**Density and formation energy of crystals of three elements**

The table lists density and formation energy for 7 crystals of three elements, calculated with PET-OMAD-S in UPET 0.3.1.

```json
[
  {"crystal": "Si12Ge3C (Pm)", "density (g/cm³)": 3.094, "formation energy (eV/atom)": 0.0986},
  {"crystal": "AlBP2 (C2/m)", "density (g/cm³)": 2.671, "formation energy (eV/atom)": -0.2109},
  {"crystal": "AlIn7As8 (Pmm2)", "density (g/cm³)": 5.389, "formation energy (eV/atom)": -0.2204},
  {"crystal": "Pb3TeSe2 (P2_1/m)", "density (g/cm³)": 8.359, "formation energy (eV/atom)": -0.4724},
  {"crystal": "Pd4SiGe3 (I4mm)", "density (g/cm³)": 9.278, "formation energy (eV/atom)": -0.4855},
  {"crystal": "Li3NbTe4 (P-43m)", "density (g/cm³)": 3.798, "formation energy (eV/atom)": -0.6018},
  {"crystal": "Hf2Ti3N5 (Immm)", "density (g/cm³)": 9.283, "formation energy (eV/atom)": -1.9301}
]
```

In most cases, the formation energy decreases as the density increases. An exception: the density of Pb3TeSe2 is higher than that of Li3NbTe4 (8.359 g/cm³ against 3.798 g/cm³), whereas its formation energy is higher (-0.4724 eV/atom against -0.6018 eV/atom). Similar density does not mean similar formation energy: Pd4SiGe3 and Hf2Ti3N5 have 9.278 g/cm³ and 9.283 g/cm³, but -0.4855 eV/atom and -1.9301 eV/atom.